### The mean nearest-neighbour distance and surface energy of films with (110) faces

The table below lists the mean nearest-neighbour distance and surface energy of 11 films with (110) faces, which I calculated with PBE in VASP.

| crystal | crystal structure | film | mean nearest-neighbour distance (Å) | surface energy (J/m²) |
|---|---|---|---|---|
| SiGeO4(110) | C222_1 | 5.1 Å | 1.6686 | 0.560 |
| KCl(110) | CsCl type | 13.6 Å | 3.2895 | 0.183 |
| LiAgF2(110) | I-42d | 5.5 Å | 1.9011 | 0.274 |
| LiAg(110) | CsCl type | 6.7 Å | 2.6991 | 0.617 |
| FeCo(110) | CsCl type | 10.0 Å | 2.4204 | 2.281 |
| Zn2GaNi3(110) | P4/mmm | 7.9 Å | 2.4525 | 1.399 |
| AlAs(110) | zinc blende | 14.2 Å | 2.4659 | 0.716 |
| ZrNi(110) | Cmcm | 12.5 Å | 2.6081 | 1.921 |
| Ni2AuIr(110) | Pmmm | 8.7 Å | 2.5549 | 1.537 |
| MgZnO2(110) | P4/mmm | 6.4 Å | 2.1309 | 0.720 |
| Ta2O5(110) | Cmmm | 14.9 Å | 1.9219 | 0.585 |

A plot of surface energy against mean nearest-neighbour distance for these crystals would show no clear trend. For FeCo(110) and Zn2GaNi3(110) the mean nearest-neighbour distance is nearly the same, 2.4204 Å and 2.4525 Å, whereas the surface energy is clearly different, 2.281 J/m² and 1.399 J/m². If I average the surface energy over the 3 crystals that contain nickel, I get 1.619 J/m². For the rest the mean is 0.742 J/m².